## Results for crystals that contain potassium: band gap and effective electron mass

The table below lists the band gap and effective electron mass of 14 crystals that contain potassium, as calculated with r2SCAN in the unnamed plane-wave code. A prior relaxation with PBE provided the crystal structures on which these calculations are based. The mean atomic mass is taken from the chemical formula and does not depend on the calculations.

| crystal | band gap (eV) | mean atomic mass (u) | electron mass (mₑ) |
|---|---|---|---|
| Cs3KPt2C4 (P3m1) | 1.323 | 88 | 0.4 |
| KSbSe2 (P2/c) | 1.397 | 80 | 0.4 |
| K6BiSb (P-6m2) | 0.521 | 71 | 0.1 |
| CsK3Pt2C4 (P3m1) | 1.168 | 69 | 0.3 |
| Rb3KNi2O4 (Amm2) | 1.819 | 48 | 7.3 |
| K4ZnAsP (R3m) | 1.157 | 47 | 0.3 |
| CsK5S6 (Amm2) | 1.790 | 43 | 0.5 |
| RbK5S6 (Amm2) | 1.771 | 39 | 0.5 |
| KInF4 (I-4m2) | 4.719 | 38 | 0.8 |
| K4MnPtF12 (R-3m) | 2.670 | 35 | 4.4 |
| K5LiS6 (Amm2) | 1.665 | 33 | 0.6 |
| KGaF4 (I-4m2) | 6.024 | 31 | 0.7 |
| KScF4 (I-4m2) | 6.768 | 27 | 2.6 |
| KAlF4 (I-4m2) | 7.240 | 24 | 0.6 |

Of the crystals in the table, Rb3KNi2O4 has the largest effective electron mass, at 7.3 mₑ, and K6BiSb the smallest effective electron mass, at 0.1 mₑ. For most pairs of crystals in the table, the one whose band gap is larger also has the larger effective electron mass. A counterexample appears with KAlF4 and Rb3KNi2O4: with 7.240 eV against 1.819 eV, KAlF4 has the larger band gap, and still its effective electron mass is smaller, at 0.6 mₑ compared with 7.3 mₑ. The calculations say nothing about whether each of these crystals can be made, and a number of them exist only on paper.